Here are 14 crystals of three elements. For each I give the volume per atom and minimum optical phonon frequency as I calculated them at the PBEsol level with VASP 6.6.1.

| crystal | structure | volume per atom (Å³) | min. optical phonon at Γ (cm⁻¹) |
|---|---|---|---|
| W3MoO12 | Pmm2 | 13.933 | -215.4 |
| GeSnS2 | P4/mmm | 21.469 | -154.5 |
| TiGeO3 | P4mm | 12.350 | -112.6 |
| MgAg6Cl8 | Fm-3m | 21.279 | 32.0 |
| ZnCd3Te4 | P-4m2 | 32.571 | 34.5 |
| In2TlP3 | P3m1 | 25.971 | 39.0 |
| In2PN | Pmn2_1 | 19.834 | 41.9 |
| BaHg2As2 | I4/mmm | 25.592 | 42.5 |
| Cs2PdCl6 | Fm-3m | 29.220 | 50.4 |
| ScCuS2 | I-42d | 20.299 | 54.6 |
| AlIn4P5 | I-4m2 | 24.306 | 56.0 |
| Si3Ge4Sn | P-43m | 22.872 | 68.0 |
| ZrHfO4 | Pnc2 | 12.161 | 112.5 |
| MnRuP2 | P2_1/m | 12.034 | 117.6 |

In this table, volume per atom does not follow minimum optical phonon frequency in any consistent direction. The volume per atom ranges from 12.034 Å³ for MnRuP2 up to 32.571 Å³ for ZnCd3Te4. If I take only the 3 crystals that contain oxygen, the volume per atom averages 12.815 Å³. The others average 23.222 Å³. If you see a negative frequency in the table, please read it as an imaginary one. I take that as a sign that the structure is not stable in this form.